Here are calculated values for 13 crystals of two elements, covering longitudinal speed of sound and Debye temperature, obtained with MACE-MPA-0+D3(BJ) using MACE 0.3.16. Unlike the other columns, the mean atomic mass is simply worked out from the formula.

| crystal | longitudinal speed of sound (km/s) | mean atomic mass (u) | elastic Debye temperature (K) |
|---|---|---|---|
| InSb (wurtzite) | 3.46 | 118.3 | 180.61 |
| InSb (zinc blende) | 3.45 | 118.3 | 177.06 |
| GaSb (zinc blende) | 3.99 | 95.7 | 233.11 |
| InAs (wurtzite) | 3.99 | 94.9 | 218.51 |
| BaS (rock salt) | 4.35 | 84.7 | 257.45 |
| NbAs (I4_1md) | 6.79 | 83.9 | 467.19 |
| Lu2O3 (R-3c) | 5.25 | 79.6 | 402.08 |
| AlSb (zinc blende) | 4.73 | 74.4 | 265.06 |
| HfO2 (I4_1/amd) | 5.26 | 70.2 | 325.81 |
| BSb (zinc blende) | 5.98 | 66.3 | 388.24 |
| MgSe (zinc blende) | 4.81 | 51.6 | 261.68 |
| Y2O3 (R-3c) | 6.52 | 45.2 | 464.98 |
| ZnO (rock salt) | 6.57 | 40.7 | 510.63 |

Of all the entries, NbAs shows the highest longitudinal speed of sound (6.79 km/s) and InSb (zinc blende) the lowest (3.45 km/s). As a rough rule in this table, the longitudinal speed of sound is higher for crystals whose Debye temperature is higher, although not every pair follows it. One pair that goes against the trend is Lu2O3 and HfO2. The Debye temperature is 402.08 K for Lu2O3 and 325.81 K for HfO2, while the longitudinal speed of sound is 5.25 km/s and 5.26 km/s, so the longitudinal speed of sound of Lu2O3 is lower despite its higher Debye temperature. The 3 crystals that contain indium have a mean longitudinal speed of sound of 3.63 km/s, against 5.42 km/s for the rest. In the sequence BSb 5.98 km/s, AlSb 4.73 km/s, GaSb 3.99 km/s, InSb (zinc blende) 3.45 km/s, each step down the group gives a smaller value of the longitudinal speed of sound.